The table below covers 14 crystals of three elements. The mean nearest-neighbour distance, maximum zone-centre phonon frequency without LO shift and density in it were calculated with optB88-vdW, using CP2K.

\begin{tabular}{lrrr}
\hline
crystal & mean nearest-neighbour distance (Å) & max. phonon at Γ, no LO shift (cm⁻¹) & density (g/cm³) \\
\hline
InBN2 (P3m1) & 1.719 & 1112.19 & 5.862 \\
AlAuO2 (P6\_3/mmc) & 1.987 & 761.59 & 9.289 \\
Ti3AuC (Pm-3m) & 2.261 & 673.06 & 8.042 \\
MoSnS4 (P-6m2) & 2.535 & 408.83 & 4.611 \\
GePb2C (P-4m2) & 2.509 & 397.02 & 7.861 \\
Li2AlAg (F-43m) & 2.744 & 386.38 & 3.884 \\
BaPCl (I4mm) & 2.622 & 317.72 & 3.515 \\
CaPCl (I4mm) & 2.499 & 316.32 & 2.144 \\
W2TeSe3 (P3m1) & 2.601 & 288.10 & 8.886 \\
Ca2AsBr (P-6m2) & 2.934 & 212.27 & 2.930 \\
ZnCdSe2 (R3m) & 2.543 & 200.69 & 5.200 \\
HgCdSe2 (P3m1) & 2.703 & 172.28 & 6.383 \\
InAuTe2 (I-42d) & 2.810 & 157.91 & 6.722 \\
GeSb2Se4 (I-4m2) & 2.870 & 130.72 & 5.422 \\
\hline
\end{tabular}

Now compare maximum zone-centre phonon frequency without LO shift with mean nearest-neighbour distance: crystals with a higher maximum zone-centre phonon frequency without LO shift mostly have a smaller mean nearest-neighbour distance. Not every crystal fits, though. Li2AlAg has a maximum zone-centre phonon frequency without LO shift of 386.38 cm⁻¹ against 200.69 cm⁻¹ for ZnCdSe2, but its mean nearest-neighbour distance, at 2.744 Å, is larger than the 2.543 Å of ZnCdSe2. The 4 crystals that contain selenium have a mean maximum zone-centre phonon frequency without LO shift of 197.95 cm⁻¹, and the rest have one of 474.33 cm⁻¹. For maximum zone-centre phonon frequency without LO shift, the two ends are InBN2 at 1112.19 cm⁻¹ and GeSb2Se4 at 130.72 cm⁻¹.